### Chlorine-doped crystals: calculated distance to the site's neighbours and change in volume per atom

This table gives distance to the site's neighbours and change in volume per atom for 11 chlorine-doped crystals. The values are not measured. They were calculated with PBEsol, using the unnamed code.

| crystal | crystal structure | defect | mean distance to neighbours (Å) | change in volume (%) |
|---|---|---|---|---|
| Cd2SO | Cmmm | Cl-doped, +0.5% biaxial strain in the (110) plane, cell of 32 atoms | 2.60 | 0.927 |
| ZrO2 | I4_1/amd | Cl-doped, cell of 30 atoms | 2.52 | 2.525 |
| Hf2TiNbC4 | C2/m | Cl-doped, cell of 32 atoms | 2.48 | 2.843 |
| Cu2SiS3 | Cmc2_1 | Cl-doped, cell of 36 atoms | 2.51 | 1.405 |
| Zr2S | CdI2 type | Cl-doped, cell of 27 atoms | 2.57 | 0.043 |
| SnO2 | P4_2/mnm | Cl-doped, cell of 48 atoms | 2.44 | 3.163 |
| TiWPC | R3m | Cl-doped, cell of 28 atoms | 2.67 | 1.022 |
| ZnCdHgS3 | Cm | Cl-doped, cell of 36 atoms | 2.76 | 1.718 |
| CsAg3S2 | C2/m | Cl-doped, cell of 36 atoms | 2.91 | 0.596 |
| FeSbO4 | Cmmm | Cl-doped, cell of 24 atoms | 2.41 | 7.742 |
| ZnCd2Hg3Te3S3 | Cm | Cl-doped, cell of 36 atoms | 2.29 | 2.382 |

As a rule of thumb for this table, the larger the change in volume per atom, the smaller the distance to the site's neighbours. Not every pair of crystals follows it. The tendency does not hold for Cl-doped ZnCdHgS3 and Cl-doped Zr2S. For Cl-doped ZnCdHgS3, the change in volume per atom is 1.718 % and the distance to the site's neighbours is 2.76 Å. For Cl-doped Zr2S, they are 0.043 % and 2.57 Å. So Cl-doped ZnCdHgS3 has the larger change in volume per atom but the larger distance to the site's neighbours. The largest distance to the site's neighbours in the table belongs to Cl-doped CsAg3S2 (2.91 Å), and the smallest to Cl-doped ZnCd2Hg3Te3S3 (2.29 Å).